# Table of maximum atomic spin moments across crystals that contain strontium

For 10 crystals that contain strontium we calculated the maximum atomic spin moments with r2SCAN, using the unnamed plane-wave code. The results are collected in the table below. Structural relaxation was done separately, with PBE, ahead of the calculations reported here. The mean atomic mass in the table is not a calculated result. It follows directly from the formula.

```json
[
  {"crystal": "SrCa2Ni3O6", "structure": "Cmmm", "mean atomic mass (u)": 37, "max. spin moment of an atom (μB)": 0.78},
  {"crystal": "SrRuO3", "structure": "I4/mcm", "mean atomic mass (u)": 47, "max. spin moment of an atom (μB)": 1.14},
  {"crystal": "BaSrRuSnO6", "structure": "I-4", "mean atomic mass (u)": 54, "max. spin moment of an atom (μB)": 1.16},
  {"crystal": "Sr2MgIrO6", "structure": "Fm-3m", "mean atomic mass (u)": 49, "max. spin moment of an atom (μB)": 1.16},
  {"crystal": "Sr2NiTeO6", "structure": "P4/mbm", "mean atomic mass (u)": 46, "max. spin moment of an atom (μB)": 1.21},
  {"crystal": "Sr2NiTeO6", "structure": "P4/mcc", "mean atomic mass (u)": 46, "max. spin moment of an atom (μB)": 1.59},
  {"crystal": "SrEuO2", "structure": "P2/m", "mean atomic mass (u)": 68, "max. spin moment of an atom (μB)": 6.66},
  {"crystal": "SrEuO2", "structure": "P4/mmm", "mean atomic mass (u)": 68, "max. spin moment of an atom (μB)": 6.68},
  {"crystal": "SrEuS2", "structure": "P4/mmm", "mean atomic mass (u)": 76, "max. spin moment of an atom (μB)": 6.82},
  {"crystal": "SrEuSe2", "structure": "P4/mmm", "mean atomic mass (u)": 99, "max. spin moment of an atom (μB)": 6.87}
]
```

Of the crystals listed, SrEuSe2 has the largest maximum atomic spin moment (6.87 μB) and SrCa2Ni3O6 has the smallest maximum atomic spin moment (0.78 μB). In most rows, a higher mean atomic mass is paired with a larger maximum atomic spin moment. Treat this as a tendency, not a rule.

A counterexample: BaSrRuSnO6 (mean atomic mass 54 u, maximum atomic spin moment 1.16 μB) and Sr2NiTeO6 (P4/mcc) (mean atomic mass 46 u, maximum atomic spin moment 1.59 μB). The mean atomic mass of BaSrRuSnO6 is higher, yet its maximum atomic spin moment is smaller. For SrEuO2 (P4/mmm) 6.68 μB, SrEuS2 6.82 μB, SrEuSe2 6.87 μB, where only one element changes down a group of the periodic table, the maximum atomic spin moment increases throughout. The 4 crystals that contain europium have a mean maximum atomic spin moment of 6.76 μB. The others average 1.17 μB.